Shear modulus, band gap, Debye temperature and elastic constant C12 of crystals of space group I-4m2 from calculation

The table below gives the shear modulus, band gap, Debye temperature and elastic constant C12 for 18 crystals of space group I-4m2. All values were obtained from PBE calculations carried out in VASP.

<table>
<tr><th>crystal</th><th>shear modulus (GPa)</th><th>band gap (eV)</th><th>elastic Debye temperature (K)</th><th>C12 (GPa)</th></tr>
<tr><td>ScNbSi2O8</td><td>100.5</td><td>2.9</td><td>739.94</td><td>67.6</td></tr>
<tr><td>YNbSi2O8</td><td>89.8</td><td>2.6</td><td>663.33</td><td>52.2</td></tr>
<tr><td>Zr2SiSnO8</td><td>63.3</td><td>3.4</td><td>509.40</td><td>96.8</td></tr>
<tr><td>LaNbSi2O8</td><td>61.8</td><td>2.3</td><td>524.64</td><td>46.6</td></tr>
<tr><td>Hf2SiSnO8</td><td>61.3</td><td>3.3</td><td>425.70</td><td>147.8</td></tr>
<tr><td>Al5As2P3</td><td>44.1</td><td>1.5</td><td>464.03</td><td>29.6</td></tr>
<tr><td>AlGa2As2P</td><td>43.4</td><td>1.1</td><td>373.06</td><td>22.4</td></tr>
<tr><td>Al2GaSbAs2</td><td>35.1</td><td>0.7</td><td>321.61</td><td>20.8</td></tr>
<tr><td>Ga3SbAs2</td><td>34.8</td><td>0.0</td><td>290.01</td><td>19.5</td></tr>
<tr><td>AlGa4Sb5</td><td>28.6</td><td>0.0</td><td>252.77</td><td>16.3</td></tr>
<tr><td>AlIn2SbP2</td><td>28.5</td><td>0.3</td><td>278.24</td><td>25.0</td></tr>
<tr><td>AlIn2SbAs2</td><td>25.4</td><td>0.0</td><td>243.04</td><td>22.8</td></tr>
<tr><td>GaIn2Sb3</td><td>20.9</td><td>0.0</td><td>201.39</td><td>17.5</td></tr>
<tr><td>In5Sb3As2</td><td>20.9</td><td>0.0</td><td>202.50</td><td>18.5</td></tr>
<tr><td>ZnCd2Se3</td><td>17.8</td><td>0.6</td><td>203.02</td><td>26.1</td></tr>
<tr><td>Cd3TeS2</td><td>15.2</td><td>0.5</td><td>189.43</td><td>27.5</td></tr>
<tr><td>MgCd2Te3</td><td>13.1</td><td>1.1</td><td>165.98</td><td>19.6</td></tr>
<tr><td>ScSnSe2I</td><td>11.5</td><td>0.7</td><td>167.91</td><td>33.9</td></tr>
</table>

Of all entries, the shear modulus is highest for ScNbSi2O8, at 100.5 GPa, and lowest for ScSnSe2I, at 11.5 GPa. For the majority of entries, a crystal whose shear modulus is higher than that of another also has a higher Debye temperature. This trend is not without exceptions. GaIn2Sb3 has a higher shear modulus than ZnCd2Se3 (20.9 GPa against 17.8 GPa), yet its Debye temperature is lower (201.39 K against 203.02 K).